### Mean nearest-neighbour distance and Poisson's ratio of crystals that contain phosphorus

Here are 16 crystals that contain phosphorus. We calculated their mean nearest-neighbour distance and Poisson's ratio with MACE-MPA-0, using MACE 0.3.16.

```
crystal              mean nearest-neighbour distance (Å)  Poisson's ratio
NbNi4P2 (P4_2/mnm)                                  2.27           0.3288
CrCoAsP (P3m1)                                      2.32           0.2943
GaRu2P (P2_1)                                       2.35           0.3035
Li2MnCoP2 (P-4m2)                                   2.36           0.2446
AlP (wurtzite)                                      2.38           0.2974
Ga10SbAsP8 (Pm)                                     2.40           0.2798
Ga3CuP2Se2 (P-4m2)                                  2.40           0.2951
Re3P (I-42m)                                        2.40           0.3772
Al2Ga4Sb3P3 (Cm)                                    2.46           0.2872
AlP (rock salt)                                     2.53           0.2739
Ga2In2SbAs2P (Pmm2)                                 2.53           0.2943
AlSb3As2P2 (Pm)                                     2.56           0.3399
GaP (rock salt)                                     2.56           0.2481
In2AsP (Ima2)                                       2.61           0.3237
Ga2In2Sb3P (Amm2)                                   2.61           0.3072
InP (rock salt)                                     2.76           0.3043
```

The mean nearest-neighbour distance doesn't tell you much about the Poisson's ratio here. They aren't related in any clear way. Which crystal has the highest Poisson's ratio? That's Re3P, at 0.3772. The lowest belongs to Li2MnCoP2, at 0.2446.